### Computed volume per atom and band gap for a set of crystals of three elements

The table below lists the volume per atom and band gap of 13 crystals of three elements. All values were calculated with r2SCAN in VASP 6.6.1.

```
crystal,structure,volume per atom (Å³),band gap (eV)
Al2CuRh,P4/mmm,13.104,0.00
SrZrO3,P4/mbm,14.001,3.81
CoNi3Si8,Pmmm,12.734,0.00
Rh2IrSn,I4/mmm,15.286,0.00
Cs4SeS,R-3m,47.814,2.22
Ca2AuN,Heusler,18.929,0.47
RbV2O5,Pmmn,15.500,0.54
Hf2SnC,P6_3/mmc,17.263,0.00
WMoN2,P-3m1,10.061,0.00
AlGaH6,Imma,11.761,1.65
HfWO5,C2,12.190,2.84
Hf5CN4,I4/m,11.673,0.00
MgCdO2,P3m1,14.064,1.25
```

AlGaH6 and Hf5CN4 have nearly the same volume per atom (11.761 Å³ and 11.673 Å³), yet their values of band gap differ clearly: 1.65 eV and 0.00 eV. There is no clear connection between the volume per atom and the band gap of these crystals. Averaged over the 4 crystals that contain oxygen, the band gap is 2.11 eV, compared with 0.48 eV for the rest.